**Work function, density of states near the Fermi level and mean nearest-neighbour distance across films with (10-10) faces that contain palladium**

The table below holds calculated values of work function, density of states near the Fermi level and mean nearest-neighbour distance for 12 films with (10-10) faces that contain palladium. All of them come from PBEsol runs in VASP 6.6.1.

| crystal | crystal structure | film | work function (eV) | DOS within 0.2 eV of the Fermi level (states/eV per atom) | mean nearest-neighbour distance (Å) |
|---|---|---|---|---|---|
| MgPdO2(10-10) | R-3m | 3.5 Å | 4.92 | 0.738 | 2.00 |
| NiPdSi(10-10) | P-62m | 15.8 Å | 4.81 | 0.296 | 2.34 |
| Pd6Si2Ge(10-10) | P-62m | 5.7 Å | 4.83 | 0.313 | 2.39 |
| PdPtSi(10-10) | P-62m | 16.7 Å | 4.95 | 0.240 | 2.42 |
| NiPd(10-10) | R-3m | 6.1 Å | 5.04 | 1.627 | 2.46 |
| CoPd(10-10) | – | 9 Å, Co at the surface | 5.02 | 1.614 | 2.50 |
| MnPdGe(10-10) | P-62m | 10.2 Å | 4.56 | 0.470 | 2.53 |
| Pd3Te4S2(10-10) | – | 10 Å, S at the surface | 5.46 | 0.517 | 2.55 |
| Pd3Te4Se2(10-10) | – | 10 Å, Se at the surface | 5.28 | 0.415 | 2.60 |
| PdRu(10-10) | – | 9 Å, Ru at the surface | 5.39 | 1.848 | 2.62 |
| PdPt(10-10) | – | 9 Å, Pt at the surface | 5.75 | 1.502 | 2.66 |
| Pd(10-10) | hcp | 11.8 Å | 5.33 | 2.026 | 2.68 |

The table shows a tendency for the mean nearest-neighbour distance to increase with the work function. Compare MgPdO2(10-10) with MnPdGe(10-10): MgPdO2(10-10) has the larger work function (4.92 eV versus 4.56 eV) but the smaller mean nearest-neighbour distance (2.00 Å versus 2.53 Å). Pd3Te4S2(10-10) and Pd(10-10) form one more exception. Pd3Te4S2(10-10) has the larger work function, 5.46 eV against 5.33 eV, but the mean nearest-neighbour distance of Pd3Te4S2(10-10), at 2.55 Å, is smaller than the 2.68 Å we find for Pd(10-10). Averaged over the 3 crystals that contain silicon, the work function is 4.86 eV. The remaining crystals average 5.19 eV. MgPdO2(10-10) and PdPtSi(10-10) match closely in work function, 4.92 eV against 4.95 eV, but not in mean nearest-neighbour distance, 2.00 Å against 2.42 Å.